## Point defects in crystals that contain nitrogen: gap between filled and empty levels and maximum atomic spin moment

The table lists gap between filled and empty levels and maximum atomic spin moment for 11 point defects in crystals that contain nitrogen, calculated with HSE03 in VASP 6.6.1. All crystal structures come from a prior relaxation with PBE.

```
crystal	crystal structure	defect	gap between filled and empty levels (eV)	max. spin moment of an atom (μB)
AlN	–	N vacancy, sheet, cell of 31 atoms	0.40	0.028
AlBN2	–	N vacancy (next to 2 B), sheet, cell of 31 atoms	1.43	0.169
ScAlN2	P3m1	S-doped, cell of 36 atoms	0.00	0.182
ScAl5N6	R3	C-doped, cell of 24 atoms	0.62	0.281
ScAl2N3	P-3m1	C-doped, cell of 36 atoms	0.00	0.311
Li4ZnH3N3	Imm2	16.7% C	0.90	0.374
Li4IN	R-3m	Li vacancy (6-fold site), cell of 23 atoms	0.00	0.397
Si5GeN8	I-4	Si vacancy (site 2 of 2), cell of 27 atoms	1.11	0.512
Si3N4	I-43d	Si vacancy, cell of 27 atoms	1.17	0.522
Sn3N4	Fd-3m	Sn vacancy (6-fold site), cell of 27 atoms	0.00	0.537
YAlIn2N4	P3m1	In vacancy (site 2 of 2), +1.5% biaxial strain in the (0001) plane, cell of 31 atoms	0.78	0.554
```

No clear connection between gap between filled and empty levels and maximum atomic spin moment is apparent here.